**Computed values of volume per atom, density and formation energy for crystals that contain silicon**

The 16 crystals that contain silicon in the table below are compared by their volume per atom, density and formation energy, which were computed with VASP 6.6.1 at the r2SCAN level. The mean atomic mass in the table is not a result of the calculations, since it follows directly from the chemical formula.

```json
[
  {"crystal": "Si5Sn2C5 (Cm)", "volume per atom (Å³)": 18.2, "density (g/cm³)": 3.3, "mean atomic mass (u)": 36, "formation energy (eV/atom)": 0.6536},
  {"crystal": "Ti3SiGe4 (P3m1)", "volume per atom (Å³)": 24.4, "density (g/cm³)": 3.9, "mean atomic mass (u)": 58, "formation energy (eV/atom)": 0.3720},
  {"crystal": "SiGe2SnPb8 (I4/mmm)", "volume per atom (Å³)": 31.3, "density (g/cm³)": 8.6, "mean atomic mass (u)": 162, "formation energy (eV/atom)": 0.1963},
  {"crystal": "Zr2Si3Ge3C2 (R3m)", "volume per atom (Å³)": 17.9, "density (g/cm³)": 4.7, "mean atomic mass (u)": 51, "formation energy (eV/atom)": 0.1682},
  {"crystal": "Si5Ge2C3 (Cm)", "volume per atom (Å³)": 13.9, "density (g/cm³)": 3.9, "mean atomic mass (u)": 32, "formation energy (eV/atom)": 0.1607},
  {"crystal": "Si2Ge9Sn (Cm)", "volume per atom (Å³)": 23.2, "density (g/cm³)": 4.9, "mean atomic mass (u)": 69, "formation energy (eV/atom)": 0.0524},
  {"crystal": "Si3Ge2 (C2/m)", "volume per atom (Å³)": 21.1, "density (g/cm³)": 3.6, "mean atomic mass (u)": 46, "formation energy (eV/atom)": 0.0082},
  {"crystal": "Ti2Si3Ge (Aem2)", "volume per atom (Å³)": 14.6, "density (g/cm³)": 4.8, "mean atomic mass (u)": 42, "formation energy (eV/atom)": -0.2664},
  {"crystal": "W3MoSi8 (Cmmm)", "volume per atom (Å³)": 13.4, "density (g/cm³)": 9.0, "mean atomic mass (u)": 73, "formation energy (eV/atom)": -0.3448},
  {"crystal": "Co2Ni2RuSi10 (R3m)", "volume per atom (Å³)": 13.1, "density (g/cm³)": 5.2, "mean atomic mass (u)": 41, "formation energy (eV/atom)": -0.3890},
  {"crystal": "Zr2Hf3Ti2Si5 (C2)", "volume per atom (Å³)": 17.6, "density (g/cm³)": 7.5, "mean atomic mass (u)": 80, "formation energy (eV/atom)": -0.4093},
  {"crystal": "Co3NiSi8 (Cmmm)", "volume per atom (Å³)": 12.6, "density (g/cm³)": 5.1, "mean atomic mass (u)": 38, "formation energy (eV/atom)": -0.4301},
  {"crystal": "Ti3TaSi8 (C222)", "volume per atom (Å³)": 14.1, "density (g/cm³)": 5.4, "mean atomic mass (u)": 46, "formation energy (eV/atom)": -0.5075},
  {"crystal": "CoNi2PtSi4 (Pm)", "volume per atom (Å³)": 12.6, "density (g/cm³)": 8.0, "mean atomic mass (u)": 60, "formation energy (eV/atom)": -0.5368},
  {"crystal": "NbPt2Si3 (Pmc2_1)", "volume per atom (Å³)": 15.3, "density (g/cm³)": 10.3, "mean atomic mass (u)": 95, "formation energy (eV/atom)": -0.6775},
  {"crystal": "La2SiGeO7 (Cm)", "volume per atom (Å³)": 15.2, "density (g/cm³)": 4.9, "mean atomic mass (u)": 45, "formation energy (eV/atom)": -3.1450}
]
```

In most cases, the crystals with a higher mean atomic mass are also the ones whose density is higher, so the two properties tend to rise together. Ti3SiGe4 does not follow this trend, however: its mean atomic mass is higher than that of Co2Ni2RuSi10 (58 u against 41 u), yet its density, 3.9 g/cm³, is lower than the 5.2 g/cm³ of Co2Ni2RuSi10.

For Ti3SiGe4 the volume per atom is 24.4 Å³, while for Co2Ni2RuSi10 it is 13.1 Å³. Because density is obtained by dividing the mean atomic mass by the volume per atom, this larger volume is why Ti3SiGe4 is the less dense crystal, even though its atoms are heavier. If the table is split into the 3 crystals that contain carbon and the others, the mean density is 4.0 g/cm³ for the first group and 6.2 g/cm³ for the second.